Data: Debye temperature, elastic constant C12, elastic constant C11 and Young's modulus of 9 crystals of three elements, each value calculated in Quantum ESPRESSO 7.5 with WC.

| crystal | structure | elastic Debye temperature (K) | C12 (GPa) | C11 (GPa) | Young's modulus (GPa) |
|---|---|---|---|---|---|
| NaLiCl2 | P4/mmm | 353.8 | 21.6 | 51.67 | 44.25 |
| KCdF3 | cubic perovskite | 301.7 | 32.6 | 119.26 | 58.76 |
| Sc3PbC | Pm-3m | 446.0 | 42.7 | 228.40 | 195.56 |
| SrSnO3 | cubic perovskite | 536.8 | 80.5 | 307.82 | 234.28 |
| RbAlO2 | Fd-3m | 437.0 | 84.0 | 116.93 | 106.80 |
| VFeSb | half-Heusler | 373.0 | 112.7 | 307.95 | 168.80 |
| LaRh3B | Pm-3m | 360.1 | 116.3 | 319.32 | 189.88 |
| ZrFe2Sn | Heusler | 461.5 | 118.1 | 333.22 | 268.17 |
| HfRh3B | Pm-3m | 422.3 | 148.1 | 439.68 | 290.51 |

- A higher Debye temperature generally goes with a higher Young's modulus.
- Compare Sc3PbC with HfRh3B: the Debye temperature is 446.0 K and 422.3 K, so Sc3PbC has the higher Debye temperature. The Young's modulus of Sc3PbC (195.56 GPa) is nevertheless lower than that of HfRh3B (290.51 GPa).
- With Debye temperature values of 353.8 K and 360.1 K, NaLiCl2 and LaRh3B are nearly alike in this respect, yet their Young's modulus is 44.25 GPa and 189.88 GPa, respectively.
- The Debye temperature ranges from 301.7 K for KCdF3 to 536.8 K for SrSnO3.